The table below lists the distance to the site's neighbours and change in volume per atom of 9 point defects in crystals that contain tungsten, all calculated with PET-MAD-S 1.6 in UPET.

\begin{tabular}{lrrrr}
\hline
crystal & crystal structure & defect & mean distance to neighbours (Å) & change in volume (\%) \\
\hline
Al10WMo & P312 & 10\% Pb & 2.894 & 7.50 \\
CaWO4 & I4\_1/a & S-doped, cell of 24 atoms & 2.204 & 5.63 \\
WSiC2 & P3m1 & 6.25\% P & 2.257 & 3.51 \\
WO3 & ReO3 type & 11.1\% Ta & 1.972 & 1.56 \\
TiWO4 & Cm & 16.7\% Nb & 2.045 & 1.28 \\
WMoO6 & Cmcm & Nb-doped, cell of 32 atoms & 1.923 & 1.02 \\
W & bcc & Nb-doped, cell of 32 atoms & 2.763 & 0.40 \\
NbAl10W & P312 & Ge-doped, cell of 36 atoms & 2.805 & 0.10 \\
HfWN2 & P-6 & 11.1\% Mo & 2.014 & -0.05 \\
\hline
\end{tabular}

Looking at distance to the site's neighbours alone, Al10WMo with 10% Pb leads with 2.894 Å, and Nb-doped WMoO6 trails with 1.923 Å. Set side by side, the distances to the site's neighbours and changes in volume per atom in the table do not follow each other in any obvious way. Split the table in two. The 4 crystals that contain oxygen average 2.036 Å in distance to the site's neighbours, the remainder 2.547 Å.